# Computed effective hole mass, minimum direct gap and mean nearest-neighbour distance for crystals of space group R-3m

The table lists the effective hole mass, minimum direct gap and mean nearest-neighbour distance of 16 crystals of space group R-3m, calculated with LDA in SIESTA. The mean atomic mass is fixed by the formula of each crystal.

```json
[
  {"crystal": "SrPbSe2", "mean atomic mass (u)": 113.2, "hole mass (mₑ)": 0.283, "minimum direct gap (eV)": 1.440, "mean nearest-neighbour distance (Å)": 3.059},
  {"crystal": "CdPb3S4", "mean atomic mass (u)": 107.8, "hole mass (mₑ)": 0.238, "minimum direct gap (eV)": 0.503, "mean nearest-neighbour distance (Å)": 2.848},
  {"crystal": "RbBiS2", "mean atomic mass (u)": 89.6, "hole mass (mₑ)": 0.753, "minimum direct gap (eV)": 1.624, "mean nearest-neighbour distance (Å)": 2.942},
  {"crystal": "MgPbS2", "mean atomic mass (u)": 73.9, "hole mass (mₑ)": 0.304, "minimum direct gap (eV)": 1.356, "mean nearest-neighbour distance (Å)": 2.704},
  {"crystal": "KYSe2", "mean atomic mass (u)": 71.5, "hole mass (mₑ)": 0.394, "minimum direct gap (eV)": 2.543, "mean nearest-neighbour distance (Å)": 2.930},
  {"crystal": "NaTaN2", "mean atomic mass (u)": 58.0, "hole mass (mₑ)": 0.340, "minimum direct gap (eV)": 1.853, "mean nearest-neighbour distance (Å)": 2.181},
  {"crystal": "GaS", "mean atomic mass (u)": 50.9, "hole mass (mₑ)": 0.357, "minimum direct gap (eV)": 1.594, "mean nearest-neighbour distance (Å)": 2.330},
  {"crystal": "GaP", "mean atomic mass (u)": 50.3, "hole mass (mₑ)": 0.216, "minimum direct gap (eV)": 1.201, "mean nearest-neighbour distance (Å)": 2.283},
  {"crystal": "KYS2", "mean atomic mass (u)": 48.0, "hole mass (mₑ)": 0.506, "minimum direct gap (eV)": 2.691, "mean nearest-neighbour distance (Å)": 2.813},
  {"crystal": "ZrNCl", "mean atomic mass (u)": 46.9, "hole mass (mₑ)": 0.817, "minimum direct gap (eV)": 2.062, "mean nearest-neighbour distance (Å)": 2.314},
  {"crystal": "NaSbN2", "mean atomic mass (u)": 43.2, "hole mass (mₑ)": 1.657, "minimum direct gap (eV)": 1.666, "mean nearest-neighbour distance (Å)": 2.253},
  {"crystal": "Mg6As3P", "mean atomic mass (u)": 40.2, "hole mass (mₑ)": 0.446, "minimum direct gap (eV)": 0.670, "mean nearest-neighbour distance (Å)": 2.610},
  {"crystal": "NaNbN2", "mean atomic mass (u)": 36.0, "hole mass (mₑ)": 0.304, "minimum direct gap (eV)": 1.285, "mean nearest-neighbour distance (Å)": 2.185},
  {"crystal": "SrCN2", "mean atomic mass (u)": 31.9, "hole mass (mₑ)": 0.772, "minimum direct gap (eV)": 4.198, "mean nearest-neighbour distance (Å)": 1.580},
  {"crystal": "Al4C3", "mean atomic mass (u)": 20.6, "hole mass (mₑ)": 0.768, "minimum direct gap (eV)": 1.976, "mean nearest-neighbour distance (Å)": 1.956},
  {"crystal": "NaN3", "mean atomic mass (u)": 16.3, "hole mass (mₑ)": 1.971, "minimum direct gap (eV)": 4.090, "mean nearest-neighbour distance (Å)": 1.505}
]
```

Crystals with a larger effective hole mass tend to have a larger minimum direct gap. The tendency does not hold for NaSbN2 and KYS2. Although NaSbN2 has a larger effective hole mass, 1.657 mₑ against 0.506 mₑ, its minimum direct gap of 1.666 eV is smaller than the 2.691 eV of KYS2.

Mg6As3P and SrPbSe2 also depart from the tendency. Although Mg6As3P has the larger effective hole mass of the two (0.446 mₑ against 0.283 mₑ), its minimum direct gap of 0.670 eV is smaller than the 1.440 eV found for SrPbSe2. The values of minimum direct gap span from 4.198 eV for SrCN2 down to 0.503 eV for CdPb3S4.